**The energy above the bulk, effective hole mass, ionisation energy and electron affinity of sheets that contain sulfur from calculation**

I ran r2SCAN+D3(BJ) calculations in GPAW for 8 sheets that contain sulfur, and the table gives their energy above the bulk, effective hole mass, ionisation energy and electron affinity.

```
crystal           form  energy above the bulk (J/m²)  hole mass (mₑ)  ionisation energy (eV)  electron affinity (eV)
InS       single layer                          0.26             4.1                    6.66                   4.325
ZrSn2S6       2 layers                          0.30             0.4                    6.95                   5.656
Hf2SnS6       2 layers                          0.31             0.4                    6.90                   5.538
Hf3Se5S   single layer                          0.32             0.2                    6.01                   4.945
HfS2          2 layers                          0.34             0.3                    6.70                   5.120
Hf2Se3S       2 layers                          0.34             0.2                    6.01                   5.062
ZrHfTiS6  single layer                          0.35             0.2                    6.56                   5.489
HfTiS4        2 layers                          0.39             0.2                    6.41                   5.640
```

Of the crystals in the table, HfTiS4 has the highest energy above the bulk, at 0.39 J/m², and InS has the lowest energy above the bulk, at 0.26 J/m². Crystals with a larger effective hole mass mostly have a lower energy above the bulk. An exception to this is HfS2. Its effective hole mass (0.3 mₑ) is larger than that of Hf3Se5S (0.2 mₑ), yet its energy above the bulk (0.34 J/m²) is higher than the 0.32 J/m² of Hf3Se5S.